Calculated minimum optical phonon frequency, mean nearest-neighbour distance and maximum zone-centre phonon frequency without LO shift of crystals of space group Pmm2

This memo collects calculated minimum optical phonon frequency, mean nearest-neighbour distance and maximum zone-centre phonon frequency without LO shift for 19 crystals of space group Pmm2. The calculations were run with PET-MAD-S 1.6 in UPET 0.3.1. The mean atomic mass is taken from the formula of each crystal and was not calculated.

| crystal | mean atomic mass (u) | min. optical phonon at Γ (cm⁻¹) | mean nearest-neighbour distance (Å) | max. phonon at Γ, no LO shift (cm⁻¹) |
|---|---|---|---|---|
| YGaH2S2 | 37 | −619.0 | 2.18 | 1279 |
| CrW3O12 | 50 | −218.7 | 1.77 | 1024 |
| Zr3Si5Ge8 | 62 | −64.5 | 2.45 | 383 |
| Hf2SiC | 99 | 10.2 | 2.44 | 422 |
| AlGa3In2Sb6 | 100 | 37.7 | 2.69 | 316 |
| Cu3Ag3Sn2 | 94 | 46.1 | 2.75 | 184 |
| GaSbAsP | 74 | 51.5 | 2.50 | 279 |
| AlInBiP | 95 | 55.8 | 2.55 | 361 |
| ZrVSiGe | 61 | 62.3 | 2.58 | 364 |
| Ca3SbP | 55 | 62.9 | 2.92 | 282 |
| AlGaSbAs | 73 | 74.6 | 2.53 | 346 |
| BaCaPd2Si2 | 74 | 76.6 | 2.70 | 347 |
| BeCdSeS | 58 | 86.3 | 2.29 | 525 |
| AlInAsN | 58 | 101.3 | 2.15 | 558 |
| TiWGe2 | 94 | 124.9 | 2.66 | 326 |
| Si3PbC4 | 42 | 132.4 | 1.93 | 853 |
| TiTaNbN3 | 61 | 137.2 | 2.19 | 712 |
| NbMo3C2N2 | 54 | 179.4 | 2.19 | 630 |
| TiWC2 | 64 | 189.3 | 2.18 | 624 |

At the upper end of the mean nearest-neighbour distance values is Ca3SbP, with 2.92 Å. At the lower end is CrW3O12, with 1.77 Å. In most cases, a higher maximum zone-centre phonon frequency without LO shift goes together with a smaller mean nearest-neighbour distance. Compare BaCaPd2Si2 and GaSbAsP: the maximum zone-centre phonon frequency without LO shift is higher for BaCaPd2Si2 (347 cm⁻¹ as opposed to 279 cm⁻¹), yet the mean nearest-neighbour distance of BaCaPd2Si2 is larger, at 2.70 Å against 2.50 Å. Negative values in the phonon frequency table are the usual way of listing imaginary frequencies. Any such entry means the structure, as given, is not stable.